The table lists density and volume per atom for 11 crystals of three elements, calculated with PBEsol in SIESTA. The atomic mass column is taken from the formula and was not calculated.

```
crystal,structure,density (g/cm³),mean atomic mass (u),volume per atom (Å³)
ZrAlPd2,Heusler,8.4,82.76,16.29
Ga4CO4,Cmc2_1,4.7,39.43,13.85
SrAgGe3,I4mm,6.3,82.68,21.84
KBiS2,R-3m,4.8,78.05,27.00
ScIn2N3,Cmc2_1,5.7,52.77,15.25
LiTl2Bi,Heusler,9.3,156.17,27.80
ZrTiH4,C2/m,5.0,23.85,8.00
CaBrCl,half-Heusler,3.2,51.81,26.88
KAuO2,Cmcm,5.8,67.02,19.19
CaSnSe2,P4/mmm,5.0,79.18,26.35
MgCd3Te4,Pm,5.4,108.99,33.73
```

Of all entries, LiTl2Bi has the highest density at 9.3 g/cm³, while CaBrCl has the lowest at 3.2 g/cm³. Crystals with a higher density mostly have a higher mean atomic mass. The comparison between ScIn2N3 and CaSnSe2 breaks the pattern. The density is 5.7 g/cm³ for ScIn2N3 and 5.0 g/cm³ for CaSnSe2, but the mean atomic mass of ScIn2N3, 52.77 u, is lower than the 79.18 u found for CaSnSe2. Although the atoms of CaSnSe2 are heavier than those of ScIn2N3, each takes up 26.35 Å³ against 15.25 Å³. Since density is mean atomic mass divided by volume per atom, that is the full reason CaSnSe2 is less dense.